This table holds calculated formation energy, mean nearest-neighbour distance, heat capacity at 300 K and Grüneisen parameter for 6 crystals of space group P-43m. The calculations used PBEsol and were run in VASP 6.6.1.

```
crystal	formation energy (eV/atom)	mean nearest-neighbour distance (Å)	isobaric heat capacity at 300 K (J/(K·mol of atoms))	Grüneisen parameter at 300 K
AlIn3P4	-0.289	2.445	22.2	0.573
AlIn3As4	-0.246	2.537	23.5	0.595
Ge5Sn3	0.040	2.553	23.7	0.668
AlIn3Sb4	-0.077	2.738	23.9	0.556
MgZn3Te4	-0.490	2.656	24.0	0.710
Mg4Ni3AgSb4	-0.386	2.627	24.2	1.726
```

The Grüneisen parameter and the heat capacity at 300 K tend to move together in this set: crystals with a larger Grüneisen parameter usually have a higher heat capacity at 300 K. An exception to this is AlIn3As4. Its Grüneisen parameter (0.595) is larger than that of AlIn3Sb4 (0.556), yet its heat capacity at 300 K (23.5 J/(K·mol of atoms)) is lower than the 23.9 J/(K·mol of atoms) of AlIn3Sb4. I split the table into the 3 crystals that contain indium and the others. The mean Grüneisen parameter is 0.575 in the first group and 1.035 in the second. Along AlIn3P4 0.573, AlIn3As4 0.595, AlIn3Sb4 0.556, where one element moves down its group, the Grüneisen parameter follows no steady trend.